### A table of density and mean nearest-neighbour distance for crystals of three elements

Using MACE-MPA-0+D3(BJ) in MACE, we calculated the density and mean nearest-neighbour distance of 13 crystals of three elements, and the results are listed below. Mean atomic mass needs no calculation of the crystal. It is fixed by the formula.

```
crystal      structure  density (g/cm³)  mean atomic mass (u)  mean nearest-neighbour distance (Å)
ScAuSn    half-Heusler            8.947                   120                                2.791
ZrHfSe4          P-4m2            7.005                    98                                2.672
Al5InSb6          P3m1            4.553                    82                                2.667
In4SeS3           P3m1            4.708                    79                                2.565
ScCuBr4           C2/m            4.517                    71                                2.630
SrBi2O6          P-31m            6.813                    67                                2.189
Ga2SeS             R3m            4.426                    63                                2.405
NbInO4            Pban            6.475                    45                                1.966
ZrTi3S8           Cmmm            3.442                    41                                2.382
NbGaO4            C2/m            4.893                    38                                1.904
Na3SbO4           P2/c            4.323                    32                                2.113
ZrTi3O8           Cmmm            4.513                    30                                1.973
TiSi3O8          P-6m2            1.913                    22                                1.631
```

On the whole, mean nearest-neighbour distance and mean atomic mass go together here: where the mean nearest-neighbour distance is larger, the mean atomic mass is usually higher too. Exceptions exist. Take Na3SbO4: its mean nearest-neighbour distance, 2.113 Å, is larger than that of NbInO4, 1.966 Å. Yet its mean atomic mass, 32 u, is lower than that of NbInO4, 45 u. Of all entries, ScAuSn has the largest mean nearest-neighbour distance at 2.791 Å, and TiSi3O8 has the smallest mean nearest-neighbour distance at 1.631 Å.